## A table of films that contain iron with maximum atomic spin moment and surface energy

So we have 12 films that contain iron. For each, the table shows the maximum atomic spin moment and surface energy, calculated with LDA. The code was Quantum ESPRESSO 7.5.

| crystal | crystal structure | film | max. spin moment of an atom (μB) | surface energy (J/m²) |
|---|---|---|---|---|
| FeNiB2(010) | Amm2 | 5.6 Å | 1.4 | 3.53 |
| FeB(001) | Pnma | 5.9 Å | 1.7 | 3.60 |
| LiFeS2(10-10) | P-3m1 | 11.6 Å | 0.9 | 0.58 |
| FeCoNi(100) | C2/m | 17.8 Å | 2.0 | 2.51 |
| Fe2Co(010) | Cmmm | 5.9 Å | 2.7 | 2.93 |
| MnFe2Si(110) | Heusler | 5.8 Å | 2.1 | 2.90 |
| Cr3Fe2(100) | C2/m | 5.7 Å | 1.3 | 3.72 |
| VAlFeCo(110) | F-43m | 4.0 Å | 0.0 | 2.64 |
| Fe2CoCu(110) | Pmmm | 6.0 Å | 2.5 | 2.64 |
| FeNi2Pt(110) | Pmmm | 8.3 Å | 2.9 | 2.26 |
| TiFeCoRe(110) | P4mm | 6.2 Å | 1.6 | 2.86 |
| Fe3CoNiPd(010) | Amm2 | 5.3 Å | 2.9 | 2.78 |

Compare the surface energy with the maximum atomic spin moment. There's no clear pattern in this table.